Calculated here with HSE06@PBE in GPAW: band gaps of 19 crystals that contain arsenic, one row per crystal. No relaxation was part of these runs. The structures had already been relaxed with PBE. Mean atomic mass comes from the chemical formula, not from the calculations.

| crystal | structure | mean atomic mass (u) | band gap (eV) |
|---|---|---|---|
| Al6AsP5 | R3 | 32.64 | 2.61 |
| Al2GaAsP2 | Cm | 43.43 | 2.29 |
| Ta3NbAs4O20 | Pm | 44.84 | 4.65 |
| Ag3AuAs4O12 | C2 | 50.61 | 2.68 |
| Al3SbAsP | P3m1 | 51.43 | 1.18 |
| Al4In3As2P5 | Cm | 54.08 | 1.85 |
| Al5GaAs6 | Cm | 54.51 | 1.77 |
| GaAl3As4 | Pm | 56.29 | 1.75 |
| K6InAs3 | P2_1/m | 57.42 | 0.90 |
| AlBSbAs | R3m | 58.62 | 1.31 |
| AlGaIn2AsP3 | Cm | 61.77 | 1.50 |
| Al3InAs4 | P-4m2 | 61.93 | 1.74 |
| Al5GaSb3As2P | Pm | 62.56 | 1.14 |
| Al3Sb2As | I-4m2 | 66.56 | 1.53 |
| Ga3AlAs4 | P-43m | 66.98 | 1.23 |
| As2TeS2 | I4_1md | 68.31 | 0.33 |
| AlIn3As2P2 | Pmm2 | 72.90 | 1.00 |
| Sr6BiAsN2 | Fm-3m | 83.76 | 1.31 |
| Ba4Zn2Bi2AsP | Cm | 120.39 | 0.87 |

Of all entries, Ta3NbAs4O20 comes out with the largest band gap (4.65 eV) and As2TeS2 with the smallest band gap (0.33 eV). There is a general tendency for a higher mean atomic mass to come with a smaller band gap. An exception is Al3InAs4 against Al3SbAsP. Its mean atomic mass is higher (61.93 u against 51.43 u), yet its band gap is larger (1.74 eV against 1.18 eV). A further pair goes against the trend as well. Compared with K6InAs3, Sr6BiAsN2 has the higher mean atomic mass, 83.76 u against 57.42 u, but its band gap, at 1.31 eV, is larger than the 0.90 eV of K6InAs3.